For 8 crystals that contain lead we calculated the formation energy, density and volume per atom with PBEsol, using VASP. The results are collected in the table below. The mean atomic mass is not a calculated quantity but follows directly from the chemical formula.

```
crystal     structure  formation energy (eV/atom)  density (g/cm³)  mean atomic mass (u)  volume per atom (Å³)
HfNbPb2O6      P4/mmm                       −2.35              9.6                  78.2                 13.52
ZrTaPb2O6      P4/mmm                       −2.33              9.5                  78.3                 13.73
Si2Ge3Pb         P3m1                        0.20              5.4                  80.2                 24.61
MgPb2S3        Pmn2_1                       −0.80              6.2                  89.1                 23.89
SnPb2C3          Imm2                        1.22              9.0                  94.9                 17.47
Pb2SO            R-3m                       −0.73              9.1                 115.6                 21.07
SnPbTeS        P4/mmm                       −0.34              7.0                 121.4                 28.74
Au2SnPbTe4        I-4                       −0.02              7.3                 153.8                 35.06
```

The mean atomic mass and the volume per atom broadly increase together across the table. SnPb2C3 and Si2Ge3Pb depart from this pattern: with 94.9 u against 80.2 u, SnPb2C3 has the higher mean atomic mass, yet its volume per atom of 17.47 Å³ is smaller than the 24.61 Å³ found for Si2Ge3Pb. Crystals that contain oxygen, of which there are 3, show a mean volume per atom of 16.11 Å³, against 25.95 Å³ for the rest of the table. The largest volume per atom in the table is that of Au2SnPbTe4 (35.06 Å³), and the smallest is that of HfNbPb2O6 (13.52 Å³).